# Distance to the site's neighbours and change in volume per atom of point defects in crystals that contain gallium

For this table I ran UPET 0.3.1 with PET-OMat-S on 14 point defects in crystals that contain gallium and took their distance to the site's neighbours and change in volume per atom from the output.

| crystal | crystal structure | defect | mean distance to neighbours (Å) | change in volume (%) |
|---|---|---|---|---|
| GaCuSe2 | I-42d | 25% Pt | 2.48 | 1.915 |
| AlGaO3 | R3c | 25% Ge | 2.08 | 4.331 |
| GaIn5Sb6 | Pm | 10% Sn | 2.92 | 0.805 |
| GaIn5As6 | Pm | 8.33% Se | 2.77 | 0.948 |
| Ga2O3 | C2/m | 12.5% Ni | 2.04 | -0.179 |
| GaFe3 | Fm-3m | Ge-doped, cell of 32 atoms | 2.47 | -0.363 |
| GaMoAs | I4mm | 20% Pb | 3.14 | 10.700 |
| GaInO3 | C2/m | 25% Zn | 1.96 | 1.302 |
| Zr3Mn2Ga6 | Pmmn | 4.17% Ge | 2.77 | -0.020 |
| Ga2In4SbAs5 | P3m1 | 20% Si | 2.59 | -0.684 |
| Al2Ga2SnO8 | C2/m | 4.17% Cl | 2.44 | 3.368 |
| GaInS3 | R3c | Zn-doped, cell of 30 atoms | 2.55 | -1.333 |
| Ga3SbP2 | P3m1 | 8.33% Zn | 2.41 | -0.831 |
| ZnAlGaO4 | Imma | Sb-doped, cell of 28 atoms | 2.19 | 5.214 |

Distance to the site's neighbours and change in volume per atom don't seem to be connected here in any obvious way.